# Calculated elastic constant C44 and minimum optical phonon frequency for crystals of space group P4/mmm that contain gallium

Calculations with MACE-MPA-0 in MACE gave the elastic constant C44 and minimum optical phonon frequency of 13 crystals of space group P4/mmm that contain gallium, which are collected in the table.

<table>
<tr><th>crystal</th><th>C44 (GPa)</th><th>min. optical phonon at Γ (cm⁻¹)</th></tr>
<tr><td>Ca2GaAuO4</td><td>9</td><td>−141.4</td></tr>
<tr><td>BaHfGa2O6</td><td>71</td><td>−206.6</td></tr>
<tr><td>GaNi3Hg2</td><td>58</td><td>57.3</td></tr>
<tr><td>Ca2LiGaO4</td><td>23</td><td>−152.0</td></tr>
<tr><td>GaCuTeSe</td><td>22</td><td>−89.3</td></tr>
<tr><td>Cs2LiGaI6</td><td>3</td><td>−95.7</td></tr>
<tr><td>GaCuO2</td><td>56</td><td>−213.3</td></tr>
<tr><td>GaFe3Co4</td><td>147</td><td>141.9</td></tr>
<tr><td>Gd2Al4Ga4Co</td><td>60</td><td>68.2</td></tr>
<tr><td>Ta3GaRu2</td><td>69</td><td>61.5</td></tr>
<tr><td>GaCd2Ni3</td><td>70</td><td>79.2</td></tr>
<tr><td>Zn2GaNi3</td><td>100</td><td>102.2</td></tr>
<tr><td>Ti2AlGa</td><td>112</td><td>142.7</td></tr>
</table>

The highest elastic constant C44 in the table is that of GaFe3Co4, at 147 GPa, and the lowest is that of Cs2LiGaI6, at 3 GPa. A higher elastic constant C44 mostly goes together with a higher minimum optical phonon frequency in this table. An exception is found in BaHfGa2O6 and GaNi3Hg2: the elastic constant C44 of BaHfGa2O6 is higher (71 GPa against 58 GPa), but its minimum optical phonon frequency of −206.6 cm⁻¹ is lower than the 57.3 cm⁻¹ of GaNi3Hg2. A further exception concerns GaCuO2 and Cs2LiGaI6. GaCuO2 has the higher elastic constant C44 of the two (56 GPa against 3 GPa), yet its minimum optical phonon frequency is lower than that of Cs2LiGaI6 (−213.3 cm⁻¹ against −95.7 cm⁻¹). A nearly equal elastic constant C44 (71 GPa for BaHfGa2O6, 70 GPa for GaCd2Ni3) does not bring an equal minimum optical phonon frequency here: the values are −206.6 cm⁻¹ and 79.2 cm⁻¹. Any negative value among the phonon frequencies below stands for an imaginary frequency. It follows that the structure is not stable in this arrangement.